## Formation energy, volume per atom and density of states near the Fermi level of crystals that contain niobium

The formation energy, volume per atom and density of states near the Fermi level of 10 crystals that contain niobium fill the table below. None of these numbers is measured. VASP computes them all with PBEsol.

| crystal | formation energy (eV/atom) | volume per atom (Å³) | DOS within 0.2 eV of the Fermi level (states/eV per atom) |
|---|---|---|---|
| Zr4NbN5 (I4/mmm) | -1.813 | 11.540 | 0.3 |
| ZrTiNb2N4 (R3m) | -1.575 | 10.517 | 0.4 |
| HfNb (Cm) | 0.057 | 19.325 | 1.4 |
| NbW2 (Fmmm) | -0.062 | 16.203 | 0.4 |
| CsLaTiNbO6 (F-43m) | -2.859 | 12.908 | 0.2 |
| HfNbGe2 (P4/mmm) | -0.386 | 18.389 | 0.6 |
| Hf2TiNbN4 (Pmmm) | -1.775 | 10.667 | 0.4 |
| Nb3Pd4 (I4/mmm) | -0.330 | 15.906 | 0.8 |
| Nb3AlC2N2 (Cm) | -0.592 | 10.663 | 0.4 |
| ZrTi2Nb2N5 (R3m) | -1.641 | 10.279 | 0.4 |

Where the formation energy is higher, the density of states near the Fermi level tends to be higher too. The trend does not hold for NbW2 and HfNbGe2. The formation energy of NbW2 (-0.062 eV/atom) exceeds that of HfNbGe2 (-0.386 eV/atom), while the density of states near the Fermi level of NbW2 (0.4 states/eV per atom) is lower than the 0.6 states/eV per atom of HfNbGe2. The formation energy ranges from -2.859 eV/atom for CsLaTiNbO6 up to 0.057 eV/atom for HfNb.